**Table: Young's modulus, minimum optical phonon frequency and formation energy of crystals that contain gallium**

Each row of the table is one of 17 crystals that contain gallium. The columns hold Young's modulus, minimum optical phonon frequency and formation energy, and these were computed in UPET 0.3.1 with PET-MAD-S 1.6.

<table>
<tr><th>crystal</th><th>structure</th><th>Young's modulus (GPa)</th><th>min. optical phonon at Γ (cm⁻¹)</th><th>formation energy (eV/atom)</th></tr>
<tr><td>ZnGaAuSe3</td><td>Cm</td><td>53</td><td>23.3</td><td>-0.5205</td></tr>
<tr><td>GaInTlSb3</td><td>Imm2</td><td>54</td><td>31.6</td><td>-0.1151</td></tr>
<tr><td>Ga2In4Sb3As3</td><td>P3m1</td><td>63</td><td>25.9</td><td>-0.2492</td></tr>
<tr><td>Al3Ga2InSb6</td><td>Cm</td><td>65</td><td>40.1</td><td>-0.2395</td></tr>
<tr><td>Ga3Ir4Si</td><td>Im-3m</td><td>67</td><td>-39.6</td><td>-0.4129</td></tr>
<tr><td>Ga2InSb2As</td><td>Cm</td><td>72</td><td>52.1</td><td>-0.2673</td></tr>
<tr><td>GaCuS2</td><td>P3m1</td><td>82</td><td>67.1</td><td>-0.6302</td></tr>
<tr><td>GaMo2</td><td>P6_3/mmc</td><td>86</td><td>-94.7</td><td>0.1199</td></tr>
<tr><td>LaGa3Au</td><td>I-4m2</td><td>87</td><td>26.2</td><td>-0.7073</td></tr>
<tr><td>Al2Ga4SbP5</td><td>Pm</td><td>107</td><td>57.3</td><td>-0.4698</td></tr>
<tr><td>Al4Ga4SbP7</td><td>Pm</td><td>112</td><td>52.7</td><td>-0.5597</td></tr>
<tr><td>AlGaIn4N6</td><td>P3m1</td><td>177</td><td>52.3</td><td>-0.3822</td></tr>
<tr><td>Ga6PN5</td><td>Cm</td><td>226</td><td>103.8</td><td>-0.5034</td></tr>
<tr><td>Lu4AlGaIn4N10</td><td>Pm</td><td>247</td><td>60.3</td><td>-0.9325</td></tr>
<tr><td>Sc2Ga2InN5</td><td>R-3m</td><td>283</td><td>87.3</td><td>-0.9336</td></tr>
<tr><td>Sc4GaN5</td><td>C2/m</td><td>347</td><td>108.8</td><td>-1.7973</td></tr>
<tr><td>ScAlGaN3</td><td>Imm2</td><td>361</td><td>152.9</td><td>-1.2440</td></tr>
</table>

The minimum optical phonon frequency and the Young's modulus tend to move together. A crystal with a higher minimum optical phonon frequency usually has a higher Young's modulus as well. Not every pair fits. Compare GaInTlSb3 (minimum optical phonon frequency 31.6 cm⁻¹, Young's modulus 54 GPa) with GaMo2 (minimum optical phonon frequency -94.7 cm⁻¹, Young's modulus 86 GPa). The minimum optical phonon frequency is higher for GaInTlSb3, and yet the Young's modulus is lower. Another exception is GaCuS2 compared with AlGaIn4N6. GaCuS2 has the higher minimum optical phonon frequency, 67.1 cm⁻¹ against 52.3 cm⁻¹. Yet its Young's modulus is lower, 82 GPa compared with 177 GPa. Look for negative numbers among the phonon frequencies. They stand for imaginary frequencies, which mean that this form of the structure is not stable. It is worth remembering that some of these crystals exist only on paper. Calculations of this kind cannot show whether all of them can be made.